The table below lists the formation energy and basal-plane product of resistivity and mean free path of 11 crystals of space group P4/mmm that contain platinum, as calculated with PBEsol in the unnamed code.

```json
[
  {"crystal": "AgPt5", "formation energy (eV/atom)": 0.012, "basal-plane product of resistivity and mean free path (×10⁻¹⁶ Ω m²)": 4.78},
  {"crystal": "NbPtMo2", "formation energy (eV/atom)": -0.167, "basal-plane product of resistivity and mean free path (×10⁻¹⁶ Ω m²)": 5.70},
  {"crystal": "NiCu2Pt", "formation energy (eV/atom)": -0.059, "basal-plane product of resistivity and mean free path (×10⁻¹⁶ Ω m²)": 5.78},
  {"crystal": "Pt2WMo", "formation energy (eV/atom)": -0.245, "basal-plane product of resistivity and mean free path (×10⁻¹⁶ Ω m²)": 6.78},
  {"crystal": "PtIrSi2", "formation energy (eV/atom)": -0.304, "basal-plane product of resistivity and mean free path (×10⁻¹⁶ Ω m²)": 7.80},
  {"crystal": "Al3Ni2Pt", "formation energy (eV/atom)": -0.756, "basal-plane product of resistivity and mean free path (×10⁻¹⁶ Ω m²)": 7.98},
  {"crystal": "Al2CuPt", "formation energy (eV/atom)": -0.612, "basal-plane product of resistivity and mean free path (×10⁻¹⁶ Ω m²)": 10.03},
  {"crystal": "MgTiPt2", "formation energy (eV/atom)": -0.900, "basal-plane product of resistivity and mean free path (×10⁻¹⁶ Ω m²)": 11.77},
  {"crystal": "Al2PtIr", "formation energy (eV/atom)": -0.936, "basal-plane product of resistivity and mean free path (×10⁻¹⁶ Ω m²)": 17.73},
  {"crystal": "Al2PtRu", "formation energy (eV/atom)": -0.930, "basal-plane product of resistivity and mean free path (×10⁻¹⁶ Ω m²)": 20.91},
  {"crystal": "AlCuPt2", "formation energy (eV/atom)": -0.712, "basal-plane product of resistivity and mean free path (×10⁻¹⁶ Ω m²)": 24.06}
]
```

Of the crystals in the table, AlCuPt2 has the largest basal-plane product of resistivity and mean free path, at 24.06 ×10⁻¹⁶ Ω m², and AgPt5 has the smallest, at 4.78 ×10⁻¹⁶ Ω m². In general, crystals with a larger basal-plane product of resistivity and mean free path have a lower formation energy, although the relation is not strict. One exception is AlCuPt2, compared with MgTiPt2. Although the basal-plane product of resistivity and mean free path of AlCuPt2 is larger (24.06 ×10⁻¹⁶ Ω m² against 11.77 ×10⁻¹⁶ Ω m²), its formation energy (-0.712 eV/atom) is higher than that of MgTiPt2 (-0.900 eV/atom). A mean basal-plane product of resistivity and mean free path of 16.14 ×10⁻¹⁶ Ω m² is obtained for the 5 crystals that contain aluminium, against 7.10 ×10⁻¹⁶ Ω m² for all others.